## Density and band gap for crystals that contain sodium

This table holds calculated density and band gap for 13 crystals that contain sodium. The method is PBE, and the program is VASP.

```
crystal     structure  density (g/cm³)  band gap (eV)
Na2LiBi3S6       P2/m             5.30            0.0
NaPdPtSb         P3m1             8.72            0.0
KNa2Se3          Amm2             2.99            0.3
Na2PtAs2         Cmcm             5.66            0.0
BaNaZrBiO6   P4_2/mmc             6.21            1.1
Na2PbPN        P4/mmm             5.00            0.0
NaGe         I4_1/acd             2.40            0.6
Na4PNF2          P3m1             2.14            0.0
Na2VBiO6           R3             5.40            0.6
Cs2NaBiI6       Fm-3m             4.26            2.1
Na2OsSe4        P-62m             5.81            0.0
NaScBi2P2          Pm             5.90            0.0
Na6PN           P-6m2             1.85            0.0
```

In this table, band gap and density show no clear relation. Averaged over the 3 crystals that contain nitrogen, the density is 3.00 g/cm³. Over the remaining crystals it is 5.26 g/cm³. Of all entries, NaPdPtSb has the highest density (8.72 g/cm³) and Na6PN the lowest (1.85 g/cm³).